**Electron affinity, band gap and ionisation energy in films that contain tellurium**

For 15 films that contain tellurium, electron affinity, band gap and ionisation energy were calculated with LDA, using PySCF 2.15.1. The table gives the results. Before these calculations, all structures had been relaxed with PBEsol.

```
crystal            crystal structure                     film  electron affinity (eV)  band gap (eV)  ionisation energy (eV)
Li2Te(111)              antifluorite                   11.2 Å                   1.762          3.056                     4.8
CdTe(10-10)                 wurtzite                    4.0 Å                   3.367          1.903                     5.3
CdHgTeS(11-20)                   R3m                    4.4 Å                   3.912          1.600                     5.5
GeSn4Te2S3(010)                  R3m                    4.2 Å                   3.969          1.041                     5.0
SnPbTeSe(11-20)                  R3m                    4.4 Å                   3.920          1.027                     4.9
Pb2TeS(110)                   P4/mmm                    6.3 Å                   3.807          0.738                     4.5
SnPb4Te4Se(11-20)                R3m                    9.1 Å                   4.204          0.704                     4.9
ZnSnTeC(11-20)                   R3m                    3.8 Å                   4.599          0.673                     5.3
Ge2SnTe2Se(010)                   Cm                    4.2 Å                   4.141          0.657                     4.8
Hg2TeSe(110)                       –   9 Å, Te at the surface                   4.424          0.486                     4.9
Ge2Sb2Te5(010)                    Cm                    6.0 Å                   4.125          0.478                     4.6
Sn3Te2S(10-10)                 P-3m1                    7.5 Å                   4.708          0.441                     5.1
LaSbTe(101)                   P4/nmm                    7.9 Å                   4.942          0.266                     5.2
PbTe(110)                  rock salt                   11.4 Å                   4.545          0.184                     4.7
Hg2Pb3Te5(11-20)                   –  11 Å, Hg at the surface                   4.871          0.168                     5.0
```

3.056 eV for Li2Te(111) is the largest band gap listed. The smallest is 0.168 eV, for Hg2Pb3Te5(11-20). Mostly, the band gap is smaller in crystals whose electron affinity is larger. The tendency does not always hold. For ZnSnTeC(11-20), the electron affinity is larger than for Ge2Sb2Te5(010) (4.599 eV against 4.125 eV), and still its band gap is larger (0.673 eV against 0.478 eV).